Calculated values, LDA in SIESTA: band gap and effective hole mass for 8 crystals that contain chlorine, one row per crystal. The structures are not relaxed at this level. I took them from an r2SCAN relaxation done beforehand.

| crystal | structure | band gap (eV) | hole mass (mₑ) |
|---|---|---|---|
| K3SbCl6 | Fm-3m | 3.2 | 1.33 |
| CsRbAgAsCl6 | F-43m | 1.1 | 0.39 |
| K3PCl6 | Fm-3m | 2.9 | 1.30 |
| Ga4Cl7 | R-3m | 2.8 | 2.41 |
| CsRbAgBiCl6 | F-43m | 1.6 | 0.41 |
| CsRbAgSbCl6 | F-43m | 1.2 | 0.39 |
| K3BiCl6 | Fm-3m | 3.8 | 1.45 |
| MgHCl | P6_3/mmc | 2.6 | 0.75 |

The 3 crystals that contain rubidium have a mean effective hole mass of 0.40 mₑ, the others one of 1.45 mₑ. As a rough rule, a larger band gap comes with a larger effective hole mass in these crystals. Compare K3SbCl6 and Ga4Cl7. The band gap of K3SbCl6 is larger (3.2 eV against 2.8 eV), and still its effective hole mass is smaller (1.33 mₑ against 2.41 mₑ).